Using PBEsol in Quantum ESPRESSO 7.5, we calculated the minimum direct gap and effective electron mass of 14 crystals of space group Pm, and the results are collected in the table below. The mean atomic mass in the table is not a calculated result, but follows directly from each formula.

```
crystal	mean atomic mass (u)	minimum direct gap (eV)	electron mass (mₑ)
Mg3Zn3W2N8	46.8	3.2	0.99
Si2PbN4	45.6	0.8	0.33
NaLiSc2Hf4O12	51.3	4.1	1.62
AlGa2InAs4	72.6	0.4	0.03
YScGa2N4	41.2	1.9	0.28
HfTi3O8	37.5	3.2	1.67
KCuH2O2	22.8	0.8	0.62
BaHf2PbO6	79.8	3.9	0.80
Mg3HgSe4	73.7	1.1	0.14
ScAl4Ga3N8	29.6	3.0	0.27
Sc4GaInN6	37.4	1.0	0.44
ZnCd3Te2Se2	102.0	0.3	0.05
Al6Sb5As	70.5	0.7	0.13
BaTi2PbO6	53.6	2.0	0.82
```

Of all the crystals here, NaLiSc2Hf4O12 has the largest minimum direct gap, at 4.1 eV, and ZnCd3Te2Se2 the smallest minimum direct gap, at 0.3 eV. As a loose trend, the minimum direct gap is larger in those crystals whose effective electron mass is larger. One pair that breaks the pattern is KCuH2O2 and ScAl4Ga3N8. Although KCuH2O2 has a larger effective electron mass (0.62 mₑ, compared with 0.27 mₑ for ScAl4Ga3N8), its minimum direct gap is smaller (0.8 eV, compared with 3.0 eV). Another pair that goes against the trend is Si2PbN4 and Mg3HgSe4. Although Si2PbN4 has a larger effective electron mass (0.33 mₑ, against 0.14 mₑ for Mg3HgSe4), its minimum direct gap is smaller: 0.8 eV as opposed to 1.1 eV. Averaged over the 3 crystals that contain hafnium, the minimum direct gap is 3.7 eV. For the others, it is 1.4 eV.